Point defects in crystals that contain vanadium and their computed defect formation energy and outward shift of the neighbours

Here is what I got for 8 point defects in crystals that contain vanadium. The table lists their defect formation energy and outward shift of the neighbours, all calculated with r2SCAN in the unnamed plane-wave code.

```
crystal,crystal structure,defect,defect formation energy (eV),mean outward shift of neighbours (Å)
VIr3,I4/mmm,"V-on-Ir antisite (site 1 of 2), cell of 32 atoms",1.4,-0.01
ZrVP,Pnma,"V vacancy, cell of 23 atoms",2.0,0.01
Ti2TaVSi4,Pmm2,"Si-on-Ti antisite (next to 8 Si and 4 V), cell of 32 atoms",2.5,-0.01
VAlCo2,Heusler,"Co vacancy, cell of 31 atoms",2.0,-0.06
V15Ru,Pm-3m,"V vacancy (site 3 of 4), cell of 31 atoms",2.8,-0.14
Ta3V3B4,P2/m,"Ta vacancy (12-fold site), cell of 29 atoms",3.6,-0.02
V3Si,Pm-3n,"V vacancy, cell of 31 atoms",1.6,0.01
VWSi2Ge2,Amm2,"Si-on-W antisite, cell of 36 atoms",3.9,0.04
```

As far as I can tell, the outward shift of the neighbours doesn't follow the defect formation energy here, in either direction. The defect formation energy ranges from 1.4 eV for the V-on-Ir antisite in VIr3 up to 3.9 eV for the Si-on-W antisite in VWSi2Ge2.

Each defect is neutral, and its energy assumes atoms are exchanged with the pure elements.